The following 13 sheets that contain oxygen are shown with mean nearest-neighbour distance, layer spacing and band gap. The calculations used r2SCAN+D3(BJ) and were run in the unnamed code.

```
crystal         form  mean nearest-neighbour distance (Å)  layer spacing (Å)  band gap (eV)
Bi2S2O      2 layers                                 2.49            13.9209          0.902
LaYI2O2     2 layers                                 2.65             9.2752          4.099
Ca2CuBr2O2  2 layers                                 2.38             8.6202          0.000
NbBr2O      2 layers                                 2.22             6.7590          1.120
Sn2O3       2 layers                                 2.07             6.6552          2.007
MgMn2O8     2 layers                                 1.63             5.7696          1.959
WMoO4       5 layers                                 2.02             4.9912          0.928
MgSn2O3     2 layers                                 2.09             4.8694          0.622
MgSn5O6     2 layers                                 2.12             4.8497          1.168
ZnSn2O3     2 layers                                 2.06             4.7697          1.872
VMoO5       2 layers                                 1.71             4.3462          0.678
Au2SO4      4 layers                                 1.65             4.0157          1.457
AgNO2       3 layers                                 1.48             3.3250          1.134
```

Of these crystals, LaYI2O2 has the largest mean nearest-neighbour distance, at 2.65 Å. AgNO2 has the smallest mean nearest-neighbour distance, at 1.48 Å. Where the mean nearest-neighbour distance is larger, the layer spacing is mostly larger as well. An exception is ZnSn2O3. It has a larger mean nearest-neighbour distance than MgMn2O8 (2.06 Å and 1.63 Å), yet a smaller layer spacing (4.7697 Å and 5.7696 Å).